### Calculated density and volume per atom of crystals of two elements

Calculated values of the density and volume per atom for 17 crystals of two elements are summarized below. The calculations used PBE as implemented in VASP 6.6.1.

| crystal | structure | density (g/cm³) | volume per atom (Å³) |
|---|---|---|---|
| Na4Pd | Pm-3m | 1.9 | 34.8 |
| Si2O | I4/mmm | 2.5 | 15.8 |
| Be5Te2 | P4/mmm | 2.5 | 28.0 |
| Sr3Bi | P-62m | 3.5 | 56.2 |
| NaI | Imm2 | 3.6 | 34.6 |
| CdCl | I4_1/amd | 4.2 | 29.3 |
| CrBr | rock salt | 4.5 | 24.1 |
| PbS2 | fluorite | 5.8 | 26.1 |
| ReBr2 | P4/nmm | 6.2 | 30.7 |
| AuI3 | Fm-3m | 7.8 | 30.8 |
| AlPd4 | I4/mmm | 8.2 | 18.4 |
| KRh3 | Cu3Au type | 8.4 | 17.1 |
| FeCo2 | P-6m2 | 8.6 | 11.1 |
| Mo3H | P-6m2 | 8.9 | 13.4 |
| Ta2Br | cubic Laves | 11.4 | 21.5 |
| PtRu2 | CdI2 type | 15.2 | 14.5 |
| CuOs2 | fluorite | 16.2 | 15.2 |

As a rule, though not without exceptions, the crystals with the larger volumes per atom show the lower densities. AuI3 runs against this trend. Its volume per atom is larger than that of Si2O (30.8 Å³ against 15.8 Å³), yet its density is higher (7.8 g/cm³ against 2.5 g/cm³). The density of AuI3 exceeds that of Si2O even though each atom in AuI3 occupies more room. This is explained by the mean atomic mass of 144.4 u for AuI3, compared with 24.1 u for Si2O, since the density is the mean atomic mass over the volume per atom. The density ranges from 1.9 g/cm³ for Na4Pd to 16.2 g/cm³ for CuOs2.